A table of Debye temperature, minimum optical phonon frequency, volume per atom and bulk modulus for crystals of space group C2

Below you will find 10 crystals of space group C2. Their Debye temperature, minimum optical phonon frequency, volume per atom and bulk modulus were calculated with PET-OMat-S, and UPET 0.3.1 was the program used.

| crystal | elastic Debye temperature (K) | min. optical phonon at Γ (cm⁻¹) | volume per atom (Å³) | bulk modulus (GPa) |
|---|---|---|---|---|
| Ta3Si4Ge2 | 461 | 99 | 15.3 | 171 |
| Fe5Ni3 | 378 | 82 | 11.4 | 158 |
| ZnHg2Se3 | 120 | 29 | 27.2 | 14 |
| HfV2O6 | 187 | 54 | 20.2 | 9 |
| TaWSi2Ge2 | 409 | 112 | 15.1 | 174 |
| Hf3Ge3N8 | 320 | 49 | 12.8 | 121 |
| Cd4Bi6ICl | 86 | 11 | 37.4 | 15 |
| In2CuAuSn6 | 148 | 38 | 25.3 | 48 |
| Ta3Si5Ge | 487 | 102 | 15.0 | 175 |
| YSc2In3N6 | 538 | 113 | 12.8 | 164 |

Looking down the column, Cd4Bi6ICl has the largest volume per atom in the table (37.4 Å³), while Fe5Ni3 has the smallest (11.4 Å³). One trend stands out: when the Debye temperature is higher, the volume per atom is in most cases smaller. Exceptions do occur, such as Ta3Si4Ge2 compared with Hf3Ge3N8. With 461 K against 320 K, Ta3Si4Ge2 has the higher Debye temperature, but its volume per atom (15.3 Å³) is larger than that of Hf3Ge3N8 (12.8 Å³). If we average separately, the 4 crystals that contain germanium reach a mean volume per atom of 14.6 Å³, and the rest reach 22.4 Å³. These results do not tell us which of the crystals can be made. Some of them have only ever existed on paper.